The following table gives calculated values for the mean nearest-neighbour distance and surface energy of 13 films with (001) faces. The calculations were carried out in UPET with PET-OMat-S.

```json
[
  {"crystal": "AgCl(001)", "crystal structure": "rock salt", "film": "8.4 Å", "mean nearest-neighbour distance (Å)": 2.78, "surface energy (J/m²)": 0.122},
  {"crystal": "MnTe2(001)", "crystal structure": "Fd-3m", "film": "5.5 Å", "mean nearest-neighbour distance (Å)": 2.61, "surface energy (J/m²)": 0.285},
  {"crystal": "Li(001)", "crystal structure": "fcc", "film": "12.9 Å", "mean nearest-neighbour distance (Å)": 3.05, "surface energy (J/m²)": 0.437},
  {"crystal": "Ga2Co(001)", "crystal structure": "P4/mmm", "film": "5.7 Å", "mean nearest-neighbour distance (Å)": 2.50, "surface energy (J/m²)": 1.005},
  {"crystal": "TaC(001)", "crystal structure": "rock salt", "film": "9.0 Å", "mean nearest-neighbour distance (Å)": 2.16, "surface energy (J/m²)": 1.183},
  {"crystal": "NbPS(001)", "crystal structure": "Immm", "film": "11.9 Å", "mean nearest-neighbour distance (Å)": 2.48, "surface energy (J/m²)": 1.375},
  {"crystal": "CoNiPt(001)", "crystal structure": "P2/m", "film": "12.8 Å", "mean nearest-neighbour distance (Å)": 2.54, "surface energy (J/m²)": 1.421},
  {"crystal": "HfTa2C3(001)", "crystal structure": "I4/mmm", "film": "6.7 Å", "mean nearest-neighbour distance (Å)": 2.20, "surface energy (J/m²)": 1.457},
  {"crystal": "NiSi(001)", "crystal structure": "Pnma", "film": "5.6 Å", "mean nearest-neighbour distance (Å)": 2.26, "surface energy (J/m²)": 1.791},
  {"crystal": "FeCo2Pd2(001)", "crystal structure": "C2/m", "film": "10.4 Å", "mean nearest-neighbour distance (Å)": 2.44, "surface energy (J/m²)": 1.797},
  {"crystal": "FeNi(001)", "crystal structure": "Pmma", "film": "12.9 Å", "mean nearest-neighbour distance (Å)": 2.47, "surface energy (J/m²)": 2.061},
  {"crystal": "CoWP(001)", "crystal structure": "Pnma", "film": "13.5 Å", "mean nearest-neighbour distance (Å)": 2.26, "surface energy (J/m²)": 2.316},
  {"crystal": "Co3B(001)", "crystal structure": "Pnma", "film": "4.3 Å", "mean nearest-neighbour distance (Å)": 1.96, "surface energy (J/m²)": 2.613}
]
```

- Among these crystals, the surface energy is highest for Co3B(001) and lowest for AgCl(001), with values of 2.613 J/m² and 0.122 J/m² respectively.
- There is a general tendency for the mean nearest-neighbour distance to be smaller where the surface energy is higher.
- Not every crystal fits this picture. For FeNi(001) the surface energy is 2.061 J/m², which is higher than the 1.183 J/m² of TaC(001), but for TaC(001) the mean nearest-neighbour distance is 2.16 Å, and that of FeNi(001), 2.47 Å, is larger.
- The 5 crystals that contain cobalt have a mean surface energy of 1.830 J/m², while the others have a mean of 1.089 J/m².